## Gap between filled and empty levels and maximum atomic spin moment across point defects in crystals that contain sulfur

The table lists the gap between filled and empty levels and maximum atomic spin moment of 11 point defects in crystals that contain sulfur, calculated with HSE03 in VASP. Before these calculations, r2SCAN relaxes the crystal structures.

| crystal | crystal structure | defect | gap between filled and empty levels (eV) | max. spin moment of an atom (μB) |
|---|---|---|---|---|
| Pt2SnS6 | – | Br-doped, sheet, cell of 27 atoms | 1.268 | 0.40 |
| ZrSn2S6 | – | 8.33% P, sheet | 1.028 | 0.30 |
| SnPS3 | Pc | S-on-P antisite (site 2 of 2), cell of 40 atoms | 1.007 | 0.36 |
| Mg2SeS | R3m | Mg vacancy (next to 3 S and 1 Se), cell of 31 atoms | 0.680 | 0.39 |
| Mg2BeSeS2 | P3m1 | Be vacancy, cell of 23 atoms | 0.597 | 0.40 |
| MgCdSeS | P3m1 | Mg vacancy, cell of 35 atoms | 0.120 | 0.20 |
| Cu2WS4 | – | 25% As, sheet | 0.000 | 0.25 |
| Mg3HgSe2S2 | P3m1 | 12.5% As | 0.000 | 0.31 |
| Cd3Hg3Se4S2 | P3m1 | Hg vacancy (site 2 of 3), cell of 35 atoms | 0.000 | 0.00 |
| NaYbS2 | R-3m | Yb vacancy, cell of 27 atoms | 0.000 | 0.28 |
| Mg2Zn2Se3S | P3m1 | P-doped, cell of 32 atoms | 0.000 | 0.28 |

The table shows a tendency for the maximum atomic spin moment to increase with the gap between filled and empty levels. Compare ZrSn2S6 with 8.33% P with the Be vacancy in Mg2BeSeS2: ZrSn2S6 with 8.33% P has the larger gap between filled and empty levels (1.028 eV versus 0.597 eV) but the smaller maximum atomic spin moment (0.30 μB versus 0.40 μB).

The Mg vacancy in MgCdSeS and Mg3HgSe2S2 with 12.5% As form one more exception. The Mg vacancy in MgCdSeS has the larger gap between filled and empty levels, 0.120 eV against 0.000 eV, but the maximum atomic spin moment of the Mg vacancy in MgCdSeS, at 0.20 μB, is smaller than the 0.31 μB we find for Mg3HgSe2S2 with 12.5% As. Averaged over the 3 crystals that contain tin, the gap between filled and empty levels is 1.101 eV. The remaining crystals average 0.175 eV.